# Films that contain arsenic compared by band gap and electron affinity

The table lists the band gap and electron affinity of 12 films that contain arsenic. All values were calculated with HSE06 in VASP. The geometries used here come from an earlier relaxation with PBEsol.

```
crystal           crystal structure                    film  band gap (eV)  electron affinity (eV)
Al5As2P3(11-20)                 R3m                   3.9 Å          2.843                   3.513
AlInAsP(11-20)                 P3m1                   4.1 Å          2.750                   3.376
AlGaInAs3(11-20)               P3m1                   4.1 Å          2.352                   3.374
Al3As2P(100)                  I-4m2                   7.9 Å          1.858                   4.083
In2SbAs(11-20)                 P3m1                   8.9 Å          1.572                   3.690
Cd2AsCl(11-20)                 P3m1                   8.9 Å          1.439                   4.092
In3SbAs2(11-20)                P3m1                   8.8 Å          1.397                   3.770
Ga4SbAsN2(11-20)                  –  7 Å, Sb at the surface          1.209                   3.863
Ga3Sb2As(100)                 I-4m2                   8.4 Å          1.145                   3.799
Ga4InAs5(100)                   I-4                   4.6 Å          1.005                   4.021
In3Sb2As(010)                  Imm2                   6.8 Å          0.819                   4.295
AlGa2Sb2As(010)                Imm2                   6.4 Å          0.470                   4.630
```

Sorting by band gap roughly sorts by electron affinity in the opposite direction. The match is not exact. Al3As2P(100) has a larger band gap than In3SbAs2(11-20), at 1.858 eV against 1.397 eV. Yet its electron affinity is larger, at 4.083 eV against 3.770 eV. AlGa2Sb2As(010) has the largest electron affinity in the table, at 4.630 eV. AlGaInAs3(11-20) has the smallest, at 3.374 eV.